# Volume per atom and lattice parameter c of crystals with the wurtzite structure

Calculated values (CHGNet 0.3.0+D3(BJ), the chgnet package) of the volume per atom and lattice parameter c are listed for 10 crystals with the wurtzite structure.

| crystal | volume per atom (Å³) | c (Å) |
|---|---|---|
| InN | 15.65 | 5.7495 |
| CuCl | 18.70 | 6.1495 |
| GaN | 11.47 | 5.1777 |
| CuBr | 21.88 | 6.5197 |
| ZnS | 19.55 | 6.2387 |
| BN | 5.88 | 4.2005 |
| AlP | 20.12 | 6.2876 |
| CdS | 25.30 | 6.7980 |
| AlSb | 28.78 | 7.2480 |
| CuI | 26.63 | 7.0883 |

The order by volume per atom and the order by lattice parameter c agree without exception. For the 3 crystals that contain nitrogen, the volume per atom averages 11.00 Å³. For the remaining crystals it averages 22.99 Å³.